## Results for crystals of space group Aea2, lattice parameter a and density

Below you'll find lattice parameter a and density of 10 crystals of space group Aea2, as calculated with PBEsol in VASP. Keep in mind that the mean atomic mass is simply worked out from the formula.

| crystal | a (Å) | mean atomic mass (u) | density (g/cm³) |
|---|---|---|---|
| In2AuSn2 | 6.29 | 132.81 | 9.037 |
| Ag2AuSb2 | 7.13 | 131.25 | 9.895 |
| In2Ag2Au | 7.45 | 128.47 | 10.367 |
| Ga2Ag2Au | 7.11 | 110.43 | 10.370 |
| LaYTe2O2 | 6.15 | 85.84 | 6.627 |
| WBi2O6 | 5.47 | 77.53 | 9.363 |
| WSb2O6 | 5.31 | 58.15 | 7.150 |
| Sn2CN4 | 6.24 | 43.64 | 3.807 |
| Ge2CN4 | 5.68 | 30.47 | 3.410 |
| Si2CN4 | 5.50 | 17.74 | 2.204 |

In2Ag2Au has the largest lattice parameter a here (7.45 Å), and WSb2O6 the smallest (5.31 Å). Mostly, the crystals with a larger lattice parameter a also show a higher mean atomic mass. Not every crystal follows the trend. For In2Ag2Au the lattice parameter a is 7.45 Å, larger than the 6.29 Å of In2AuSn2, and still its mean atomic mass (128.47 u) is lower than that of In2AuSn2 (132.81 u). One more exception concerns Sn2CN4 and WBi2O6. The lattice parameter a is 6.24 Å for Sn2CN4 and 5.47 Å for WBi2O6, so the lattice parameter a of Sn2CN4 is larger. Even so, Sn2CN4 ends up with a mean atomic mass of 43.64 u, which is lower than the 77.53 u of WBi2O6. With only one element changing down its group, Si2CN4 5.50 Å, Ge2CN4 5.68 Å, Sn2CN4 6.24 Å, the lattice parameter a rises each time.